Density of states near the Fermi level and work function for a set of films with (0001) faces

The table below lists the density of states near the Fermi level and work function of 9 films with (0001) faces, all calculated with vdW-DF-C09 in SIESTA. The crystal structures entering these calculations had been relaxed with PBE in a prior step.

```json
[
  {"crystal": "Co2Ru(0001)", "crystal structure": "CdI2 type", "film": "12.5 Å", "DOS within 0.2 eV of the Fermi level (states/eV per atom)": 1.6, "work function (eV)": 4.90},
  {"crystal": "Ir(0001)", "crystal structure": "hcp", "film": "11.1 Å", "DOS within 0.2 eV of the Fermi level (states/eV per atom)": 1.1, "work function (eV)": 5.33},
  {"crystal": "Fe2Co5(0001)", "crystal structure": "–", "film": "14 Å, Fe at the surface", "DOS within 0.2 eV of the Fermi level (states/eV per atom)": 1.1, "work function (eV)": 4.88},
  {"crystal": "Co(0001)", "crystal structure": "–", "film": "14 Å, Co at the surface", "DOS within 0.2 eV of the Fermi level (states/eV per atom)": 0.9, "work function (eV)": 4.88},
  {"crystal": "Co5Ag2(0001)", "crystal structure": "–", "film": "14 Å, Ag at the surface", "DOS within 0.2 eV of the Fermi level (states/eV per atom)": 0.8, "work function (eV)": 4.94},
  {"crystal": "InAg2(0001)", "crystal structure": "–", "film": "14 Å, In at the surface", "DOS within 0.2 eV of the Fermi level (states/eV per atom)": 0.3, "work function (eV)": 3.80},
  {"crystal": "CuAg2(0001)", "crystal structure": "–", "film": "14 Å, Cu at the surface", "DOS within 0.2 eV of the Fermi level (states/eV per atom)": 0.3, "work function (eV)": 4.32},
  {"crystal": "Ag(0001)", "crystal structure": "–", "film": "14 Å, Ag at the surface", "DOS within 0.2 eV of the Fermi level (states/eV per atom)": 0.3, "work function (eV)": 4.55},
  {"crystal": "Al3Ni2(0001)", "crystal structure": "P-3m1", "film": "9.8 Å", "DOS within 0.2 eV of the Fermi level (states/eV per atom)": 0.2, "work function (eV)": 3.97}
]
```

In terms of density of states near the Fermi level, the table spans from Al3Ni2(0001), at 0.2 states/eV per atom, up to Co2Ru(0001), at 1.6 states/eV per atom. A larger work function generally goes along with a higher density of states near the Fermi level in this set. Among the departures from this tendency is Co5Ag2(0001). Its work function of 4.94 eV exceeds the 4.88 eV of Fe2Co5(0001), whereas its density of states near the Fermi level (0.8 states/eV per atom) is lower than the 1.1 states/eV per atom found for Fe2Co5(0001). The crystals Co2Ru(0001) and Co(0001) have nearly the same work function, 4.90 eV and 4.88 eV, yet their densities of states near the Fermi level differ clearly, at 1.6 states/eV per atom and 0.9 states/eV per atom. If we separate the 4 crystals that contain cobalt from the rest, their mean density of states near the Fermi level is 1.1 states/eV per atom, against 0.4 states/eV per atom for the others.